Electron affinity, band gap and ionisation energy of films that contain hydrogen

The table lists the electron affinity, band gap and ionisation energy of 6 films that contain hydrogen. All values were calculated with HSE06 in VASP. The structures were relaxed with a different method, r2SCAN, before these calculations.

| crystal | crystal structure | film | electron affinity (eV) | band gap (eV) | ionisation energy (eV) |
|---|---|---|---|---|---|
| SrAlSnH(11-20) | P3m1 | 6.7 Å | 3.69 | 0.44 | 4.129 |
| NaH(110) | rock salt | 11.9 Å | 1.07 | 3.74 | 4.813 |
| Cs2PtH3F3(110) | Fmm2 | 9.3 Å | 2.42 | 3.92 | 6.342 |
| SrGaSiH(11-20) | P3m1 | 4.2 Å | 2.95 | 1.11 | 4.059 |
| PbHBrO(100) | Pnma | 7.3 Å | 3.29 | 3.89 | 7.182 |
| MgH2(001) | rutile | 4.5 Å | 1.58 | 4.13 | 5.711 |

Among these crystals, MgH2(001) has the largest band gap (4.13 eV) and SrAlSnH(11-20) the smallest band gap (0.44 eV). In most pairs of crystals, the one with the larger band gap also has the higher ionisation energy. MgH2(001) and PbHBrO(100) go against this. Although MgH2(001) has the larger band gap of the two (4.13 eV and 3.89 eV), its ionisation energy of 5.711 eV is lower than the 7.182 eV of PbHBrO(100).